Calculations with Quantum ESPRESSO 7.5 at the PBEsol level furnish the maximum zone-centre phonon frequency without LO shift, Young's modulus and minimum optical phonon frequency of the 10 crystals that contain silicon collected in the following table.

| crystal | structure | max. phonon at Γ, no LO shift (cm⁻¹) | Young's modulus (GPa) | min. optical phonon at Γ (cm⁻¹) |
|---|---|---|---|---|
| RuWSi | half-Heusler | 319.3 | 231.0 | 214 |
| HfSiSe | P4/nmm | 330.5 | 205.5 | 96 |
| PdSi | Pnma | 387.7 | 176.3 | 96 |
| SiGe3 | P-4m2 | 393.2 | 129.2 | 82 |
| YCo2Si2 | I4/mmm | 417.9 | 255.6 | 178 |
| SiGe | P3m1 | 479.9 | 136.4 | 54 |
| SiS2 | P3_221 | 535.0 | 44.9 | 58 |
| MoSi3C4 | P3m1 | 833.6 | 353.4 | 113 |
| SiSnC2 | P3m1 | 845.0 | 283.5 | 82 |
| TiSiO4 | I-4 | 1073.3 | 72.0 | 25 |

At 353.4 GPa, the Young's modulus of MoSi3C4 is the highest in the table, whereas that of SiS2, at 44.9 GPa, is the lowest. In most cases, the crystal with the higher Young's modulus of a given pair is also the one with the higher minimum optical phonon frequency. Compare MoSi3C4 with RuWSi: the Young's modulus is higher for MoSi3C4 (353.4 GPa, against 231.0 GPa), whereas the minimum optical phonon frequency is lower (113 cm⁻¹, against 214 cm⁻¹). Likewise, SiSnC2 has a higher Young's modulus than HfSiSe (283.5 GPa and 205.5 GPa respectively), but the minimum optical phonon frequency of SiSnC2, at 82 cm⁻¹, is lower than that of HfSiSe, at 96 cm⁻¹.